**Bulk modulus, formation energy, Debye temperature and elastic constant C11 of crystals of space group Pm-3m**

In the table that follows, each of 8 crystals of space group Pm-3m is listed with its bulk modulus, formation energy, Debye temperature and elastic constant C11, as calculated in the unnamed code with PBEsol.

```
crystal,bulk modulus (GPa),formation energy (eV/atom),elastic Debye temperature (K),C11 (GPa)
Ca3GeAs,35,-0.511,280.55,86
La3GaO,75,-1.435,268.06,144
Y3GaO,93,-1.506,370.30,177
GaCu3N,142,0.270,306.90,204
Sc3GaO,114,-1.621,529.32,225
Hf3CdN4,253,-1.292,504.78,506
HfNb3CN3,318,-1.220,623.63,666
Ti3NbN4,310,-1.732,883.55,716
```

The elastic constant C11 is highest for Ti3NbN4, at 716 GPa, and lowest for Ca3GeAs, at 86 GPa. The elastic constant C11 and the bulk modulus tend to rise together: where the elastic constant C11 is higher, the bulk modulus is usually higher too. A case that runs against it is Sc3GaO, whose elastic constant C11 of 225 GPa exceeds the 204 GPa of GaCu3N, while its bulk modulus of 114 GPa is lower than the value for GaCu3N, 142 GPa. The 4 crystals that contain nitrogen have a mean elastic constant C11 of 523 GPa, while the others average 158 GPa.